Calculated mean nearest-neighbour distance and density of crystals that contain nitrogen

This section turns to 12 crystals that contain nitrogen, whose mean nearest-neighbour distance and density were computed with PBEsol as implemented in GPAW 26.7.0 and are listed in the table that follows.

| crystal | mean nearest-neighbour distance (Å) | density (g/cm³) |
|---|---|---|
| Na3PN2O6 (Imm2) | 1.6109 | 2.18 |
| Ge2CN4 (Aea2) | 1.5675 | 3.42 |
| TiAl2N3 (Pmmn) | 2.0251 | 4.57 |
| CaZn2N2 (P2/m) | 2.0402 | 5.00 |
| ScInN2 (P-4m2) | 2.1068 | 5.28 |
| AlMoN2 (P3m1) | 1.9087 | 5.65 |
| ZnGeN2 (Pmc2_1) | 1.9107 | 6.07 |
| CdGeN2 (I-42d) | 1.9680 | 6.78 |
| Zn6WMoN8 (Pm) | 1.9190 | 6.80 |
| Mn3InN (Pm-3m) | 2.0757 | 8.65 |
| Ta2Nb3N5 (Cm) | 2.2104 | 11.11 |
| HfRu2N3 (P-3m1) | 2.1396 | 11.69 |

The density and the mean nearest-neighbour distance broadly move together in this set, so that crystals with a higher density mostly show a larger mean nearest-neighbour distance as well. An exception can be seen in Zn6WMoN8 compared with ScInN2, since Zn6WMoN8 has a higher density (6.80 g/cm³ as opposed to 5.28 g/cm³) but a smaller mean nearest-neighbour distance (1.9190 Å as opposed to 2.1068 Å). Another case runs against the trend. Although the density of AlMoN2 is higher than that of TiAl2N3 (5.65 g/cm³ versus 4.57 g/cm³), the mean nearest-neighbour distance of AlMoN2 is smaller, at 1.9087 Å compared with 2.0251 Å.